# A table of minimum optical phonon frequency, shear modulus, longitudinal speed of sound and elastic constant C44 for crystals of space group R-3m

The table lists the minimum optical phonon frequency, shear modulus, longitudinal speed of sound and elastic constant C44 of 15 crystals of space group R-3m, calculated with SevenNet-l3i5 in SevenNet 0.13.0.

\begin{tabular}{lrrrr}
\hline
crystal & min. optical phonon at Γ (cm⁻¹) & shear modulus (GPa) & longitudinal speed of sound (km/s) & C44 (GPa) \\
\hline
Cs4NbGaBr12 & 14 & 3.10 & 1.70 & 2.4 \\
Cs4NbAlBr12 & 14 & 3.02 & 1.73 & 2.2 \\
LiAu3O2 & -106 & 9.56 & 2.66 & 7.6 \\
Pd3Bi2O2 & -55 & 21.71 & 3.46 & 28.9 \\
CaPbF4 & 84 & 28.57 & 4.37 & 36.2 \\
MgPtO2 & 115 & 47.59 & 4.75 & 31.0 \\
Hf2CO & 107 & 74.39 & 4.83 & 59.5 \\
ZrW3C4 & 27 & 61.17 & 5.46 & 78.6 \\
Mn3Fe3Ge2 & 84 & 70.43 & 5.85 & 60.9 \\
CuRu3 & 80 & 79.10 & 6.05 & 76.6 \\
AlIn4N5 & 69 & 83.54 & 6.20 & 81.5 \\
Zr5Al2C3 & 53 & 73.25 & 6.46 & 75.0 \\
Hf4TiC5 & 78 & 174.64 & 6.49 & 187.1 \\
Zr4HfN5 & 82 & 122.82 & 6.99 & 146.3 \\
Ti4AlN5 & 117 & 142.55 & 9.69 & 140.5 \\
\hline
\end{tabular}

The elastic constant C44 and the shear modulus tend to rise together: a higher elastic constant C44 usually goes with a higher shear modulus. ZrW3C4 and Hf2CO break the pattern. The elastic constant C44 is 78.6 GPa for ZrW3C4 and 59.5 GPa for Hf2CO, yet the shear modulus of ZrW3C4, 61.17 GPa, is lower than the 74.39 GPa of Hf2CO.

Imaginary phonon frequencies are given as negative values in the table. Their presence indicates that this form of the structure is not stable.